We calculated the electron affinity, band gap and ionisation energy of 9 films that contain sulfur with PBE, using CP2K 2026.2, and the results are collected in the following table. Structural relaxation had been carried out beforehand using r2SCAN.

```
crystal           crystal structure    film  electron affinity (eV)  band gap (eV)  ionisation energy (eV)
BaNa2S2(11-20)                P-3m1   9.1 Å                   1.941           2.40                    4.34
PbSO3(010)                   P2_1/m  10.6 Å                   2.910           3.13                    6.04
Cd2HgTeS2(11-20)               P3m1   4.3 Å                   3.550           2.01                    5.56
Ag3PS4(100)                  Pmn2_1   3.8 Å                   3.668           1.59                    5.25
CdPbSeS(11-20)                 P3m1   6.1 Å                   3.723           1.13                    4.86
InAgS2(110)                   I-42d   4.2 Å                   3.983           2.08                    6.07
MgCd2S3(010)                   Imm2  18.4 Å                   4.408           1.91                    6.32
MgCdS2(11-20)                  R-3m   7.6 Å                   4.410           0.87                    5.28
GaCuS2(110)                   I-42d   5.6 Å                   4.446           1.05                    5.50
```

For most of the crystals, a larger band gap goes together with a smaller electron affinity. An exception is InAgS2(110): its band gap (2.08 eV) is larger than that of Ag3PS4(100) (1.59 eV), yet its electron affinity (3.983 eV) is larger than that of Ag3PS4(100) (3.668 eV). Among the crystals considered, PbSO3(010) has the largest band gap (3.13 eV) and MgCdS2(11-20) the smallest (0.87 eV).